We compute the band gaps of 20 crystals that contain oxygen with PBE, using GPAW 26.7.0, and collect the results in the table below. A preceding relaxation with PBEsol provides the crystal structures used here. The mean atomic mass does not come from the calculations but follows directly from the formula.

```json
[
  {"crystal": "BaCaTi2O6 (P4/mmm)", "mean atomic mass (u)": 37, "band gap (eV)": 1.88},
  {"crystal": "HfTiO4 (C2)", "mean atomic mass (u)": 48, "band gap (eV)": 2.57},
  {"crystal": "HfSn2O6 (P-3m1)", "mean atomic mass (u)": 57, "band gap (eV)": 1.48},
  {"crystal": "GeO2 (P6_3/mmc)", "mean atomic mass (u)": 35, "band gap (eV)": 2.86},
  {"crystal": "LiInO2 (I4_1/amd)", "mean atomic mass (u)": 38, "band gap (eV)": 2.01},
  {"crystal": "HfSnO4 (Pnc2)", "mean atomic mass (u)": 60, "band gap (eV)": 3.09},
  {"crystal": "CaZrRu2O6 (R32)", "mean atomic mass (u)": 43, "band gap (eV)": 0.00},
  {"crystal": "V2O5 (Pmmn)", "mean atomic mass (u)": 26, "band gap (eV)": 1.69},
  {"crystal": "BaZrGe2O7 (Imma)", "mean atomic mass (u)": 44, "band gap (eV)": 2.21},
  {"crystal": "ZrHfO4 (P-4m2)", "mean atomic mass (u)": 56, "band gap (eV)": 4.29},
  {"crystal": "CaZrTi2O6 (Fm-3m)", "mean atomic mass (u)": 32, "band gap (eV)": 0.00},
  {"crystal": "Ag4I2O (I4/mmm)", "mean atomic mass (u)": 100, "band gap (eV)": 0.00},
  {"crystal": "ReWPb2O6 (Fm-3m)", "mean atomic mass (u)": 88, "band gap (eV)": 0.00},
  {"crystal": "ZrHfSn2O8 (C222)", "mean atomic mass (u)": 53, "band gap (eV)": 3.31},
  {"crystal": "MgCoO2 (R-3m)", "mean atomic mass (u)": 29, "band gap (eV)": 0.00},
  {"crystal": "TiSnPb2O6 (Fm-3m)", "mean atomic mass (u)": 68, "band gap (eV)": 2.62},
  {"crystal": "Pb6O (P-31c)", "mean atomic mass (u)": 180, "band gap (eV)": 0.00},
  {"crystal": "Hf3NbO8 (P-4m2)", "mean atomic mass (u)": 63, "band gap (eV)": 0.00},
  {"crystal": "WMoO6 (P4/mmm)", "mean atomic mass (u)": 47, "band gap (eV)": 0.00},
  {"crystal": "La2TiGaO6 (P4/mmm)", "mean atomic mass (u)": 49, "band gap (eV)": 0.00}
]
```

We find no clear trend linking the mean atomic mass to the band gap across these crystals. For the 4 entries that contain tin, the average band gap comes to 2.62 eV, while the remaining entries average 1.09 eV.

Band gaps calculated with PBE are usually smaller than measured ones.